Point defects in crystals that contain oxygen compared by maximum atomic spin moment, gap between filled and empty levels and maximum shift of a host atom

The table below lists the maximum atomic spin moment, gap between filled and empty levels and maximum shift of a host atom of 8 point defects in crystals that contain oxygen, all calculated with rVV10 in the unnamed code.

| crystal | crystal structure | defect | max. spin moment of an atom (μB) | gap between filled and empty levels (eV) | max. shift of a host atom (Å) |
|---|---|---|---|---|---|
| Bi2SeO5 | Aem2 | Bi vacancy (site 2 of 3), cell of 31 atoms | 0.5 | 0.561 | 0.76 |
| CrO3 | Ama2 | O vacancy (site 2 of 3), cell of 31 atoms | 0.7 | 0.296 | 1.13 |
| Cu2SO4 | Fddd | S-on-Cu antisite, cell of 28 atoms | 0.3 | 0.074 | 1.04 |
| SnO | Pmn2_1 | H interstitial, +2.4% biaxial strain in the (010) plane, cell of 33 atoms | 0.1 | 0.035 | 1.08 |
| VClO | Pmmn | Cl vacancy, +1.5% biaxial strain in the (001) plane, cell of 23 atoms | 1.7 | 0.000 | 0.27 |
| GeSnO4 | P-3m1 | Ge vacancy, cell of 23 atoms | 0.5 | 0.000 | 0.22 |
| MgH2O2 | P-3m1 | Mg vacancy, cell of 44 atoms | 0.1 | 0.000 | 0.29 |
| MgO | rock salt | Mg vacancy, cell of 53 atoms | 0.2 | 0.000 | 0.11 |

Crystals with a larger gap between filled and empty levels mostly have a larger maximum shift of a host atom as well, although this is a tendency rather than a strict rule. Compare the Bi vacancy in Bi2SeO5 with the H interstitial in SnO. Although the Bi vacancy in Bi2SeO5 has the larger gap between filled and empty levels of the two (0.561 eV against 0.035 eV), its maximum shift of a host atom of 0.76 Å is smaller than the 1.08 Å of the H interstitial in SnO.